**Crystals that contain tin: maximum atomic spin moment, formation energy and volume per atom**

We calculated the maximum atomic spin moment, formation energy and volume per atom of 6 crystals that contain tin with PBE, using VASP 6.6.1, and collected the results in the table below. The mean atomic mass is set by the formula alone, not by the calculations.

```
crystal      structure  max. spin moment of an atom (μB)  formation energy (eV/atom)  mean atomic mass (u)  volume per atom (Å³)
Mg8Fe3Sn        P6_3cm                               2.3                       0.192                 40.06                  19.5
LaCoCuSn2       P4/nmm                               0.0                      -0.424                 99.76                  21.1
BaFe4Cu5Sn4     I4/mcm                               2.5                      -0.048                 82.38                  17.2
Li2CoSn          P-3m1                               0.7                      -0.094                 47.88                  16.6
La4Co2Sn5         C2/m                               0.5                      -0.620                115.19                  26.3
Lu3MnFe2Sn6       Cmmm                               3.0                      -0.293                116.98                  21.1
```

La4Co2Sn5 has the largest volume per atom in the table, at 26.3 Å³. Li2CoSn has the smallest volume per atom, at 16.6 Å³. Where the formation energy is higher, the volume per atom is usually smaller. Mg8Fe3Sn and Li2CoSn go against this. Mg8Fe3Sn has the higher formation energy (0.192 eV/atom against -0.094 eV/atom), yet its volume per atom is larger (19.5 Å³ against 16.6 Å³).